This table brings together 7 crystals that contain platinum and reports their densities of states near the Fermi level, which we compute with LDA in FLEUR. We take the geometries from an earlier relaxation with PBEsol. The formula alone determines the mean atomic mass, so this column is not a calculated result.

<table>
<tr><th>crystal</th><th>DOS within 0.2 eV of the Fermi level (states/eV per atom)</th><th>mean atomic mass (u)</th></tr>
<tr><td>Hg4Pt (Im-3m)</td><td>0.202</td><td>199</td></tr>
<tr><td>Lu4Ag2AuPt (R-3m)</td><td>0.532</td><td>163</td></tr>
<tr><td>TiPt3 (Cu3Au type)</td><td>0.437</td><td>158</td></tr>
<tr><td>LiZnPt6 (P4/mmm)</td><td>0.689</td><td>155</td></tr>
<tr><td>Ni3Pt3As2 (P-4m2)</td><td>1.017</td><td>114</td></tr>
<tr><td>AlPtMo6 (Pm-3)</td><td>0.518</td><td>100</td></tr>
<tr><td>PtAs2O6 (P-31m)</td><td>0.366</td><td>49</td></tr>
</table>

The density of states near the Fermi level ranges from 0.202 states/eV per atom for Hg4Pt to 1.017 states/eV per atom for Ni3Pt3As2. The mean atomic mass varies from crystal to crystal without any evident link to the density of states near the Fermi level.